Here we compare 9 point defects in crystals that contain lanthanum. For each one the table gives the distance to the site's neighbours and change in volume per atom. The values come from MACE-MPA-0 calculations in MACE 0.3.16.

| crystal | crystal structure | defect | mean distance to neighbours (Å) | change in volume (%) |
|---|---|---|---|---|
| La5Pb3 | P6_3/mcm | 16.7% Cd | 3.59 | -0.7 |
| LaNi5 | P6/mmm | 16.7% Y | 3.06 | -0.8 |
| La7Ni3 | P6_3mc | 8.33% Pd | 3.02 | 0.8 |
| La3ScO6 | Amm2 | 8.33% F | 2.72 | 0.5 |
| KLaTi2O6 | Amm2 | 16.7% P | 2.47 | 25.7 |
| La2O3 | C2/m | N-doped, −2.4% biaxial strain in the (10-10) plane, cell of 40 atoms | 2.36 | 0.4 |
| LaYO3 | P3m1 | 16.7% Zr | 2.06 | -1.1 |
| Ba2LaTaO6 | R-3 | Ti-doped, cell of 40 atoms | 2.01 | -0.9 |
| LaVO4 | I4_1/amd | 12.5% W | 1.81 | 0.8 |

La5Pb3 with 16.7% Cd has the largest distance to the site's neighbours in the table, at 3.59 Å. LaVO4 with 12.5% W has the smallest, at 1.81 Å. We find no clear link between the change in volume per atom and the distance to the site's neighbours in these crystals. The mean distance to the site's neighbours is 2.24 Å for the 6 crystals that contain oxygen and 3.22 Å for all others.